Crystals that contain yttrium: volume per atom and density from calculations

What you see in the table are the volume per atom and density of 13 crystals that contain yttrium, calculated with PET-MAD-S 1.6+D3(BJ) using UPET 0.3.1. The mean atomic mass is just the formula's atomic masses averaged, so it is not an output of the calculations.

```
crystal,volume per atom (Å³),density (g/cm³),mean atomic mass (u)
LuYCl6 (C2),29.46,3.36,59.57
CsYF4 (R-3m),18.16,4.54,49.63
Y2TaNbO8 (C222),14.61,5.49,48.30
Y2O3 (R-3c),14.46,5.19,45.16
Lu2YN3 (Immm),13.50,9.86,80.14
YSc2InN4 (I4/mmm),12.44,5.84,43.71
LaYScAlO6 (R3),12.34,5.33,39.57
YAl2Ga4InN8 (Pm),12.28,5.48,40.54
Y2Sc2AlN5 (Cm),12.21,4.96,36.47
Y2ScAlN4 (C2/m),12.11,5.24,38.22
YScAlN3 (Pmmm),11.46,4.90,33.81
YSc4AlN6 (Pm),11.33,4.64,31.65
YAlO3 (R-3c),10.02,5.43,32.78
```

Roughly speaking, the crystals that have the higher mean atomic mass are also the ones with the larger volume per atom, though there are exceptions. One pair that breaks the pattern is Lu2YN3 and CsYF4. The mean atomic mass of Lu2YN3 is 80.14 u and that of CsYF4 is 49.63 u, yet the volume per atom of Lu2YN3, 13.50 Å³, is smaller than the 18.16 Å³ of CsYF4. If we split the table, the 7 crystals that contain aluminium average 11.68 Å³ in volume per atom, and the others average 17.11 Å³.